**Computed volume per atom and elastic constant C11 of crystals of three elements**

The volume per atom and elastic constant C11 shown in the table for 9 crystals of three elements are not measured but computed, using MACE-MPA-0 as implemented in MACE. The column for mean atomic mass stands apart from the rest, because it is determined by the formula rather than obtained from the calculations.

```
crystal            mean atomic mass (u)  volume per atom (Å³)  C11 (GPa)
Be3PbO4 (P-62c)                   37.28                 10.73     248.63
CrMoN2 (P4/mmm)                   43.99                  9.55     242.63
ZnCu3S4 (P3m1)                    48.03                 18.58     107.52
CsNa2P (Heusler)                  52.47                 27.03      41.12
Sn2Sb2O7 (Fd-3m)                  53.90                 13.59     258.18
Co7Ag2Sn3 (P3m1)                  82.03                 14.61     216.56
Mn3FeRu12 (Im-3m)                 89.59                 13.47     400.22
HgPb3Se4 (R-3m)                  142.26                 28.52      20.12
Pt3SnTe8 (P-3m1)                 143.73                 27.03     122.07
```

- The table suggests that the volume per atom runs against the elastic constant C11, so that a higher elastic constant C11 generally goes along with a smaller volume per atom.
- Compare Sn2Sb2O7 with CrMoN2: Sn2Sb2O7 has the higher elastic constant C11, 258.18 GPa against 242.63 GPa, while its volume per atom of 13.59 Å³ is larger than the 9.55 Å³ of CrMoN2.
- The two ends of the table in elastic constant C11 are Mn3FeRu12, with 400.22 GPa, and HgPb3Se4, with 20.12 GPa, the former having the highest elastic constant C11 and the latter the lowest elastic constant C11.